The values in the table below are the volume per atom and density of 13 crystals that contain boron, calculated with RPBE+D3(BJ) using VASP 6.6.1. The column with the mean atomic mass needs no calculation, as it is fixed by the formula.

\begin{tabular}{lrrrr}
\hline
crystal & structure & volume per atom (Å³) & mean atomic mass (u) & density (g/cm³) \\
\hline
BN & zinc blende & 5.7 & 12.41 & 3.6 \\
BN & wurtzite & 5.8 & 12.41 & 3.6 \\
TiB2 & P6/mmm & 7.5 & 23.16 & 5.1 \\
BN & R3m & 8.2 & 12.41 & 2.5 \\
BN & P6\_3/mmc & 8.2 & 12.41 & 2.5 \\
MgB2 & P6/mmm & 8.4 & 15.31 & 3.0 \\
HfB2 & P6/mmm & 8.9 & 66.70 & 12.5 \\
ZrB2 & P6/mmm & 9.1 & 37.61 & 6.9 \\
BPO4 & I-4 & 10.2 & 17.63 & 2.9 \\
BP & zinc blende & 10.6 & 20.89 & 3.3 \\
HfB & rock salt & 12.3 & 94.65 & 12.8 \\
BAs & zinc blende & 12.4 & 42.87 & 5.8 \\
BAs & Pmmm & 13.7 & 42.87 & 5.2 \\
\hline
\end{tabular}

The volume per atom ranges from 5.7 Å³ for BN (zinc blende) up to 13.7 Å³ for BAs (Pmmm). The mean atomic mass follows the volume per atom fairly well, in the sense that crystals whose volume per atom is larger mostly have a higher mean atomic mass too.

Not every pair fits, though. MgB2 has a volume per atom of 8.4 Å³ and TiB2 one of 7.5 Å³, so MgB2 is the one with the larger volume per atom, and still its mean atomic mass of 15.31 u is lower than the 23.16 u of TiB2. The same happens with BP and HfB2. At 10.6 Å³, BP has a larger volume per atom than HfB2 (8.9 Å³), but its mean atomic mass (20.89 u) is still lower than that of HfB2 (66.70 u). With each step down the group for the one element that changes, the volume per atom increases, as the series BN (zinc blende) 5.7 Å³, BP 10.6 Å³, BAs (zinc blende) 12.4 Å³ shows. With a volume per atom of 12.3 Å³, HfB is almost level with BAs (zinc blende) at 12.4 Å³, but the mean atomic mass is 94.65 u for HfB and 42.87 u for BAs (zinc blende).